The table below lists the formation energy, band gap and density of states near the Fermi level of 11 crystals that contain scandium, calculated with PBEsol in the unnamed code.

| crystal | structure | formation energy (eV/atom) | band gap (eV) | DOS within 0.2 eV of the Fermi level (states/eV per atom) |
|---|---|---|---|---|
| YSc2N3 | P-3m1 | −1.9472 | 0.0 | 0.0 |
| KScCuO3 | Imm2 | −1.8170 | 0.0 | 0.2 |
| Y4ScAs5 | I4/m | −1.5384 | 0.0 | 0.1 |
| ScRuBi2O6 | P4/mmm | −1.5013 | 0.0 | 0.4 |
| Sc6As2S | C2/m | −1.1499 | 0.0 | 1.0 |
| Sc2Ni3S2 | R-3m | −0.8518 | 0.0 | 0.5 |
| Sc2Sb | P4/nmm | −0.8425 | 0.0 | 0.9 |
| Sc2Ge | P6_3/mmc | −0.6782 | 0.0 | 1.3 |
| Sc4Zn2CuIr | R-3m | −0.5320 | 0.0 | 0.5 |
| LiSc2Rh | Heusler | −0.5290 | 0.0 | 0.6 |
| ScTa5 | P-62m | 0.3071 | 0.0 | 1.3 |

The formation energy ranged from −1.9472 eV/atom for YSc2N3 to 0.3071 eV/atom for ScTa5. Crystals with a higher density of states near the Fermi level generally had a higher formation energy as well. Sc6As2S and Sc4Zn2CuIr went against this trend. Sc6As2S had the higher density of states near the Fermi level of the two (1.0 states/eV per atom against 0.5 states/eV per atom), yet its formation energy was lower: −1.1499 eV/atom against −0.5320 eV/atom.